Calculated values of c/a ratio and volume per atom are reported here for 6 crystals of space group P6_3/mcm. They were obtained with the unnamed plane-wave code at the PBEsol level.

```
crystal   c/a  volume per atom (Å³)
RuBr3    0.89                 26.77
La5Si3   0.75                 28.50
Y5Ge3    0.75                 24.32
Nb5Si3   0.70                 15.94
Mn5Ge3   0.69                 12.97
Ti5Si3   0.69                 15.04
```

The c/a ratio and the volume per atom are positively correlated in this set, in that a larger c/a ratio usually goes together with a larger volume per atom. RuBr3 and La5Si3 depart from this trend: RuBr3 has the larger c/a ratio (0.89 against 0.75), yet its volume per atom is smaller (26.77 Å³ against 28.50 Å³). Taking the 3 entries that contain silicon separately, we obtain a mean c/a ratio of 0.71, against 0.78 for the rest of the table.